# Calculated maximum shift of a host atom and outward shift of the neighbours of point defects in crystals that contain indium

For 14 point defects in crystals that contain indium, the maximum shift of a host atom and outward shift of the neighbours were calculated with GFN1-xTB using tblite. The results are tabulated below.

```
crystal	crystal structure	defect	max. shift of a host atom (Å)	mean outward shift of neighbours (Å)
In4As3P	R3m	As vacancy (site 2 of 3), cell of 31 atoms	0.730	-0.55
In4SbAs2P	R3m	As vacancy (site 2 of 2), cell of 31 atoms	0.778	-0.54
In3AsP2	Imm2	As vacancy, cell of 29 atoms	0.676	-0.47
Al2In2As3P	R3m	In vacancy (next to 1 As and 3 P), cell of 31 atoms	0.720	-0.34
In2AsP	Pmm2	As-on-In antisite (site 4 of 6), cell of 24 atoms	0.295	-0.29
AlIn4AsP4	R3m	P-on-In antisite (site 4 of 4), cell of 30 atoms	0.491	-0.22
Al3In2P5	R3m	Al-on-In antisite (site 1 of 2), cell of 30 atoms	0.234	-0.21
AlGaInP3	P3m1	In vacancy, cell of 23 atoms	0.219	-0.19
In4SbP3	I-42m	P-on-Sb antisite, cell of 32 atoms	0.181	-0.18
AlInP2	R3m	P-on-In antisite, cell of 28 atoms	0.298	-0.16
InAs	zinc blende	As-on-In antisite, cell of 32 atoms	0.067	-0.07
AlGaIn2As4	R3m	Ga-on-Al antisite, cell of 32 atoms	0.468	0.07
Al2InBP4	Cm	Al-on-B antisite, cell of 32 atoms	0.300	0.20
Al3InP4	I-42m	In-on-Al antisite (site 2 of 2), cell of 32 atoms	0.212	0.21
```

In general, the outward shift of the neighbours was smaller where the maximum shift of a host atom was larger. The Ga-on-Al antisite in AlGaIn2As4 and the Al-on-In antisite in Al3In2P5 went against this tendency. The Ga-on-Al antisite in AlGaIn2As4 had the larger maximum shift of a host atom (0.468 Å against 0.234 Å), yet its outward shift of the neighbours (0.07 Å) was larger than that of the Al-on-In antisite in Al3In2P5 (-0.21 Å). A further departure was recorded for the Al-on-B antisite in Al2InBP4 relative to the In vacancy in AlGaInP3. Its maximum shift of a host atom was larger (0.300 Å against 0.219 Å), and its outward shift of the neighbours was nevertheless larger (0.20 Å against -0.19 Å). Of all entries, the In-on-Al antisite in Al3InP4 gave the largest outward shift of the neighbours (0.21 Å) and the As vacancy in In4As3P the smallest (-0.55 Å).